**Crystals of four elements: calculated maximum atomic spin moments**

This table collects PBE results for the maximum atomic spin moments of 15 crystals of four elements. I performed the calculations with SIESTA 5.4.2. All structures were relaxed with PBEsol prior to the calculations reported here. The column of mean atomic masses reflects only the composition given by each formula, not the calculations.

| crystal | structure | max. spin moment of an atom (μB) | mean atomic mass (u) |
|---|---|---|---|
| Li4Fe3CoO8 | R-3m | 3.8 | 23.9 |
| Ti2MnNiO6 | R3 | 4.2 | 30.5 |
| Ti3Cr3Al2C4 | P-3m1 | 0.5 | 33.5 |
| Ti2CrAl12Mo | P4/mmm | 1.9 | 35.5 |
| ZrTiNb2O8 | Pmm2 | 0.5 | 37.7 |
| TiNb2MoO8 | Pmmm | 0.7 | 38.1 |
| Sr2CrCoO6 | P4/mmm | 1.9 | 38.2 |
| Nb2VMoO8 | Cmm2 | 1.5 | 38.4 |
| HfTi2NbO8 | P422 | 0.6 | 41.3 |
| Al3FeCo2Ni2 | I4mm | 2.8 | 46.5 |
| La2TiFeO6 | R-3 | 3.6 | 47.8 |
| Ba2MnIn2O6 | I4/mmm | 3.7 | 59.6 |
| La2HfMnO6 | P4/mmm | 2.8 | 60.7 |
| MnCo2Ni4Pt | I4/mmm | 3.3 | 75.3 |
| Fe3CoNi5Pt3 | Pmmm | 3.1 | 92.1 |

I find no clear relation between the maximum atomic spin moment and the mean atomic mass in this set. Averaged over the 4 crystals that contain niobium, the maximum atomic spin moment is 0.8 μB. The remaining crystals average 2.9 μB.